This table holds calculated net spin moments per atom for 12 crystals that contain iron. I ran the calculations in GPAW at the r2SCAN level. Before the calculations, the crystal structures had been relaxed with PBE. The mean atomic mass in the table is not a calculated result. It follows from the formula.

| crystal | structure | net moment per atom (μB) | mean atomic mass (u) |
|---|---|---|---|
| NaLiFe4O6 | P-3m1 | 1.500 | 29.11 |
| TiFeO3 | R32 | 0.800 | 30.34 |
| FeF2 | rutile | 1.333 | 31.28 |
| Fe5Si3 | P6_3/mcm | 1.167 | 45.44 |
| FeCo2Si | Heusler | 1.497 | 50.45 |
| FeCo2SnB | P4/mmm | 0.775 | 60.65 |
| ZrFe2 | cubic Laves | 1.158 | 67.64 |
| ZnFe2Se4 | spinel | 0.701 | 70.42 |
| FeBr2 | rutile | 1.333 | 71.88 |
| Fe2W | P6_3/mmc | 1.635 | 98.51 |
| Fe2Re | P6_3/mmc | 1.430 | 99.30 |
| TlFe3Te3 | P6_3/m | 0.993 | 107.82 |

In this table the largest net spin moment per atom belongs to Fe2W, with 1.635 μB, and the smallest net spin moment per atom to ZnFe2Se4, with 0.701 μB. There is no clear tendency linking the net spin moment per atom with the mean atomic mass among these crystals.